**Calculated maximum zone-centre phonon frequency without LO shift and band gap of crystals that contain bismuth**

For each of the 8 crystals that contain bismuth below, the maximum zone-centre phonon frequency without LO shift and band gap were calculated with LDA, using Quantum ESPRESSO.

```
crystal,structure,"max. phonon at Γ, no LO shift (cm⁻¹)",band gap (eV)
YBi,rock salt,151.6,0.0
ScBi,rock salt,203.3,0.0
GaBi,zinc blende,184.6,0.0
ZrCoBi,half-Heusler,227.2,1.0
HfCoBi,half-Heusler,227.4,1.0
AgBiF4,R-3m,417.2,2.1
CsBiF6,R-3,544.4,3.0
LiBiF4,R-3m,455.4,4.2
```

The 3 crystals that contain fluorine have a mean band gap of 3.1 eV. For the remainder the mean is 0.4 eV. As a rule, though not always, a larger band gap comes with a higher maximum zone-centre phonon frequency without LO shift. LiBiF4 and CsBiF6 run against this trend. The band gap of LiBiF4 is larger (4.2 eV versus 3.0 eV), while its maximum zone-centre phonon frequency without LO shift is lower (455.4 cm⁻¹ versus 544.4 cm⁻¹).